Listed below are 12 films that contain tellurium and their electron affinity, band gap and ionisation energy, each computed in GPAW with PBE. Prior to these calculations, the structures had been relaxed using LDA.

```
crystal             crystal structure                    film  electron affinity (eV)  band gap (eV)  ionisation energy (eV)
Mg2CdHg2Te3S2(010)                 Cm                   4.4 Å                     3.4           2.28                   5.632
MgCdTe2(11-20)                   P3m1                   9.1 Å                     3.4           2.19                   5.614
CdTe(10-10)                  wurtzite                   3.9 Å                     3.4           1.82                   5.223
ZnCd2Te2Se(010)                  Imm2                  10.9 Å                     3.9           1.24                   5.098
HgZnTe2(11-20)                    R3m                   6.6 Å                     3.7           1.23                   4.956
ScIn3Te2S2(100)                     –   8 Å, S at the surface                     4.7           0.91                   5.617
ScIn3Te2Se2(100)                    –  8 Å, Se at the surface                     4.5           0.86                   5.407
SnPbTe2(11-20)                   R-3m                   4.5 Å                     3.6           0.79                   4.423
ScIn3Te4(100)                       –  8 Å, Te at the surface                     4.3           0.64                   4.914
Bi2TeO2(100)                   I4/mmm                   7.9 Å                     3.5           0.60                   4.062
GaInTe2(11-20)                   R-3m                   4.2 Å                     4.7           0.43                   5.113
GaIn3Te4(100)                   I-42m                   8.2 Å                     4.3           0.39                   4.667
```

The lowest ionisation energy was calculated for Bi2TeO2(100), 4.062 eV, whereas Mg2CdHg2Te3S2(010) reaches the highest ionisation energy in the set, 5.632 eV. When the crystals are compared in pairs, the one with the higher ionisation energy usually also has the larger band gap. A counterexample is ScIn3Te2S2(100), whose ionisation energy (5.617 eV) is higher than that of CdTe(10-10) (5.223 eV) but whose band gap (0.91 eV) is smaller than the value for CdTe(10-10) (1.82 eV). Similarly, the results for ScIn3Te2Se2(100) and ZnCd2Te2Se(010) do not fit the tendency. With 5.407 eV and 5.098 eV, respectively, the ionisation energy is higher for ScIn3Te2Se2(100), but the band gap of ScIn3Te2Se2(100), 0.86 eV, is smaller than that of ZnCd2Te2Se(010), 1.24 eV. A mean ionisation energy of 5.392 eV is obtained for the 4 crystals that contain cadmium, compared with 4.895 eV for the others. The ionisation energy hardly distinguishes ZnCd2Te2Se(010) from GaInTe2(11-20), at 5.098 eV and 5.113 eV, whereas their band gaps differ markedly, 1.24 eV against 0.43 eV.